The following table gives the Fermi velocity and net spin moment per atom for 9 crystals that contain antimony. Every entry is the result of a PBEsol calculation performed with GPAW. Before these calculations, I relaxed the structures with a different method, PBE.

```
crystal     structure  mean Fermi velocity (×10⁵ m/s)  net moment per atom (μB)
MnCo2Sb       Heusler                           4.309                     1.492
MnPdSb   half-Heusler                           7.425                     1.363
MnCoSb   half-Heusler                           3.285                     1.009
MnWSb2          P-3m1                           2.082                     0.899
MnNiSb   half-Heusler                           7.871                     1.334
VWSb2           P-3m1                           2.595                     0.250
Mn2PbSb         P-6m2                           4.723                     1.589
CrSb        NiAs type                           4.590                     1.391
VWSb2           P-6m2                           2.513                     0.000
```

There is a tendency, though not a strict one, for the net spin moment per atom to increase with the Fermi velocity. I note an exception in MnNiSb and MnCo2Sb. Although MnNiSb has a higher Fermi velocity (7.871 ×10⁵ m/s) than MnCo2Sb (4.309 ×10⁵ m/s), its net spin moment per atom of 1.334 μB is smaller than the 1.492 μB found for MnCo2Sb. Of the crystals in the table, Mn2PbSb has the largest net spin moment per atom, 1.589 μB, and VWSb2 (P-6m2) the smallest, 0.000 μB.